Point defects in crystals that contain germanium, calculated maximum atomic spin moment and gap between filled and empty levels

The table below lists maximum atomic spin moment and gap between filled and empty levels for 8 point defects in crystals that contain germanium, calculated with PBE+D3 in SIESTA. Crystal structures were relaxed beforehand with PBE.

```
crystal       crystal structure                                      defect  max. spin moment of an atom (μB)  gap between filled and empty levels (eV)
NaLiSi2Ge2N6                 Cm                                     5.56% C                               0.7                                     0.988
MgGe2O5                      Pc                   N-doped, cell of 32 atoms                               0.8                                     0.883
Si5GeN8                      Pm                   C-doped, cell of 28 atoms                               0.6                                     0.444
Mg2GeSnO6                    R3  Mg vacancy (site 1 of 2), cell of 39 atoms                               0.3                                     0.030
SiGeO4                     P2/c                Ge vacancy, cell of 23 atoms                               0.5                                     0.000
Mg4SiGeO8                  P3m1                                      25% Ag                               0.4                                     0.000
Ge2SiN4                   I-42d                  Al-doped, cell of 28 atoms                               0.1                                     0.000
SiGeS4                      I-4                   B-doped, cell of 30 atoms                               0.2                                     0.000
```

Maximum atomic spin moment and gap between filled and empty levels tend to rise together: where maximum atomic spin moment is larger, gap between filled and empty levels is usually larger. Compare the Ge vacancy in SiGeO4 and the Mg vacancy in Mg2GeSnO6: the Ge vacancy in SiGeO4 has the larger maximum atomic spin moment (0.5 μB, 0.3 μB), yet its gap between filled and empty levels of 0.000 eV is smaller than that of the Mg vacancy in Mg2GeSnO6, 0.030 eV.